### Calculated lattice parameter a and band gap of crystals of space group R-3

For 12 crystals of space group R-3 we collect here the lattice parameter a and band gap, obtained from calculations with PBE+D3(BJ) in CP2K.

| crystal | a (Å) | band gap (eV) |
|---|---|---|
| MgSiO3 | 4.778 | 5.8 |
| ZnSiO3 | 4.787 | 3.7 |
| Al2O3 | 4.824 | 5.8 |
| CaZnC2O6 | 4.853 | 4.0 |
| AlGaO3 | 4.912 | 3.8 |
| MgGeO3 | 5.024 | 3.5 |
| GaInO3 | 5.302 | 1.4 |
| MgSnO3 | 5.353 | 2.4 |
| ZnSnO3 | 5.378 | 1.2 |
| CdSnO3 | 5.562 | 0.8 |
| GaInS3 | 6.384 | 0.4 |
| GaInSe3 | 6.741 | 0.0 |

Of the crystals in the table, GaInSe3 has the largest lattice parameter a, at 6.741 Å, and MgSiO3 the smallest, at 4.778 Å. On the whole, the lattice parameter a is smaller in crystals whose band gap is larger, although not in every case. Compare CaZnC2O6 with ZnSiO3. Although CaZnC2O6 has the larger band gap (4.0 eV versus 3.7 eV), its lattice parameter a of 4.853 Å is larger than that of ZnSiO3, which is 4.787 Å. Along GaInO3 5.302 Å, GaInS3 6.384 Å, GaInSe3 6.741 Å, in which one element descends its group of the periodic table, the lattice parameter a goes up with every step.